# Crystals that contain vanadium: formation energy and volume per atom

The table lists the formation energy and volume per atom of 6 crystals that contain vanadium, calculated with vdW-DF-C09 in SIESTA. Mean atomic masses follow from the formulas, not from the calculations.

| crystal | structure | mean atomic mass (u) | formation energy (eV/atom) | volume per atom (Å³) |
|---|---|---|---|---|
| VWO4 | I-4m2 | 49.8 | −2.374 | 10.21 |
| NbV2IrO8 | C2/m | 42.9 | −2.412 | 10.39 |
| TaVO5 | P-1 | 44.6 | −2.815 | 10.90 |
| TaVSe5 | P-1 | 89.5 | −0.515 | 21.59 |
| Lu2VAsS8 | I-4m2 | 61.0 | −1.133 | 23.20 |
| VMoS5 | I4mm | 43.9 | −0.323 | 29.72 |

Of these crystals, VMoS5 has the largest volume per atom, at 29.72 Å³, and VWO4 the smallest volume per atom, at 10.21 Å³. Where the formation energy is higher, the volume per atom is mostly larger as well. VWO4 is an exception: its formation energy is higher than that of TaVO5 (−2.374 eV/atom against −2.815 eV/atom), yet its volume per atom is smaller (10.21 Å³ against 10.90 Å³). Crystals that contain oxygen (3 in the table) average 10.50 Å³ in volume per atom, the remaining ones 24.84 Å³.